The table lists the substitution energy and change in volume per atom of 7 point defects in crystals that contain vanadium, calculated with HSE06 in the unnamed code.

```
crystal,crystal structure,defect,substitution energy (eV),change in volume (%)
LuVO4,I4_1/amd,"S-doped, cell of 36 atoms",4.002,3.104
LaVO4,P2_1/c,"Nb-doped, cell of 24 atoms",-0.117,1.729
V5S4,I4/m,"C-doped, cell of 27 atoms",2.293,-1.648
V3Sn,Pm-3n,"Mo-doped, cell of 32 atoms",-0.045,0.420
V3Pt,Pm-3n,"W-doped, cell of 32 atoms",0.814,0.716
VB2,P6/mmm,"Cr-doped, cell of 24 atoms",2.562,-0.588
V3Ge,Pm-3n,"Sb-doped, cell of 32 atoms",0.346,1.282
```

The largest change in volume per atom belongs to S-doped LuVO4 (3.104 %), the smallest change in volume per atom to C-doped V5S4 (-1.648 %). The substitution energy does not follow the change in volume per atom in any evident way in this table.

Convention: neutral defects, with energies for atoms exchanged with the pure elements.